# Values of change in volume per atom, maximum gap near the Fermi level and distance to the site's neighbours in point defects in crystals that contain oxygen

The table lists the change in volume per atom, maximum gap near the Fermi level and distance to the site's neighbours of 14 point defects in crystals that contain oxygen, calculated with PBE in VASP.

| crystal | crystal structure | defect | change in volume (%) | max. gap near the Fermi level (eV) | mean distance to neighbours (Å) |
|---|---|---|---|---|---|
| V2O5 | Pnma | Cl-doped, cell of 28 atoms | -1.3 | 1.320 | 2.2182 |
| RbLuO2 | R-3m | 14.3% Hf | -1.0 | 3.468 | 2.1530 |
| CeO2 | fluorite | Gd-doped, cell of 24 atoms | 0.1 | 1.796 | 2.3925 |
| HfGeO4 | Cmmm | 3.12% N | 0.4 | 0.667 | 2.0481 |
| SiGe3O8 | Cmmm | N-doped, cell of 24 atoms | 0.9 | 0.822 | 1.8990 |
| BiSbO4 | C2/c | 16.7% Pb | 1.0 | 1.948 | 2.3049 |
| Ta2O5 | Cmmm | 10% F | 1.6 | 2.110 | 2.2484 |
| Si3GeO8 | P2/m | 16.7% B | 1.6 | 3.131 | 1.9604 |
| MgZnO2 | P3m1 | In-doped, −1% biaxial strain in the (0001) plane, cell of 36 atoms | 1.7 | 1.298 | 2.1148 |
| LiNbO3 | R-3 | Na-doped, cell of 40 atoms | 2.2 | 3.953 | 2.3306 |
| ScIn3O6 | R3 | La-doped, cell of 30 atoms | 2.6 | 1.938 | 2.4250 |
| LiInO2 | I4_1/amd | 25% Zn | 2.8 | 1.065 | 2.1769 |
| NbO2 | I4_1/a | Bi-doped, cell of 24 atoms | 5.4 | 1.347 | 2.3039 |
| Si3SnO8 | C2/m | Sb-doped, cell of 36 atoms | 5.8 | 1.683 | 2.0668 |

The change in volume per atom ranges from -1.3 % for Cl-doped V2O5 to 5.8 % for Sb-doped Si3SnO8. There is no clear relation between change in volume per atom and distance to the site's neighbours in this table.